### Maximum atomic spin moment and mean nearest-neighbour distance of crystals that contain sulfur

I calculated the maximum atomic spin moment and mean nearest-neighbour distance of 17 crystals that contain sulfur with PBEsol, using VASP 6.6.1, and collected the results in the following table. The mean atomic mass was not calculated in the runs. It was worked out from the chemical formula.

| crystal | structure | max. spin moment of an atom (μB) | mean atomic mass (u) | mean nearest-neighbour distance (Å) |
|---|---|---|---|---|
| FeCu6GeS8 | F-43m | 2.5 | 47.9 | 2.22 |
| Ce2SO2 | P-3m1 | 0.8 | 68.9 | 2.45 |
| Mn2NiS4 | spinel | 2.4 | 42.4 | 2.18 |
| VCuSeS | Pmm2 | 1.9 | 56.4 | 2.29 |
| TiMoS4 | P-4m2 | 1.2 | 45.3 | 2.43 |
| NaNdSO | P4/nmm | 2.9 | 53.8 | 2.50 |
| Sr2Fe2S2OF2 | I4/mmm | 2.9 | 45.0 | 2.30 |
| MgCr2S4 | spinel | 2.9 | 36.6 | 2.39 |
| Na5NiSO2 | P4/mmm | 0.8 | 26.4 | 2.19 |
| NaLiMn4S8 | F-43m | 2.5 | 36.2 | 2.34 |
| Cs2CrS2 | Ibam | 3.4 | 76.4 | 2.83 |
| Y2Ti2S3O3 | P-4m2 | 0.2 | 41.8 | 2.20 |
| Li4Fe3CoS8 | R-3m | 1.0 | 31.9 | 2.34 |
| NiSO4 | Cmcm | 1.6 | 25.8 | 1.57 |
| Ti2FeSeS2 | C2 | 2.4 | 49.1 | 2.41 |
| Fe2S3O12 | R-3 | 4.0 | 23.5 | 1.54 |
| Li2VCoS4 | C2/m | 1.5 | 31.5 | 2.34 |

Across the table, the mean atomic mass did not follow the maximum atomic spin moment in any clear way. At the top end, the maximum atomic spin moment of Fe2S3O12 was 4.0 μB. At the bottom end was Y2Ti2S3O3, with a maximum atomic spin moment of 0.2 μB. For the 3 crystals that contain titanium, the mean maximum atomic spin moment came to 1.3 μB, compared with 2.2 μB for all the others.